# Point defects in crystals that contain tellurium: calculated change in volume per atom and distance to the site's neighbours

Here we give the change in volume per atom and distance to the site's neighbours for 10 point defects in crystals that contain tellurium. These are calculated values, obtained with PBEsol in the unnamed plane-wave code.

| crystal | crystal structure | defect | change in volume (%) | mean distance to neighbours (Å) |
|---|---|---|---|---|
| HgTe | zinc blende | Cu-doped, cell of 32 atoms | -2.56 | 2.55 |
| Mg2InAgTe4 | I-42m | Ga-doped, cell of 32 atoms | -1.23 | 2.65 |
| ZnAg2GeTe4 | I-4 | V-doped, cell of 32 atoms | -0.61 | 2.55 |
| ZnCd3HgTe5 | Cm | Ga-doped, cell of 30 atoms | -0.05 | 2.70 |
| InCuTe2 | I-42d | 12.5% Bi | 0.66 | 2.73 |
| Zn5CdTe3Se3 | P3m1 | Cl-doped, cell of 36 atoms | 1.48 | 2.64 |
| MgZn3TeS3 | P3m1 | I-doped, cell of 32 atoms | 1.53 | 2.77 |
| Ga4SnSb2Te | I-42m | I-doped, cell of 32 atoms | 1.92 | 2.95 |
| ZnHgTeSe | R3m | In-doped, cell of 28 atoms | 2.61 | 2.77 |
| Re3MoTe4S4 | R3m | Bi-doped, cell of 48 atoms | 3.90 | 2.74 |

In this set, a larger change in volume per atom generally comes with a larger distance to the site's neighbours, although the relation is not strict. The trend has exceptions. Cl-doped Zn5CdTe3Se3 has a larger change in volume per atom than Ga-doped ZnCd3HgTe5 (1.48 % against -0.05 %), yet its distance to the site's neighbours, 2.64 Å, is smaller than that of Ga-doped ZnCd3HgTe5, 2.70 Å. At the two ends of the change in volume per atom range stand Bi-doped Re3MoTe4S4, at the top with 3.90 %, and Cu-doped HgTe, at the bottom with -2.56 %.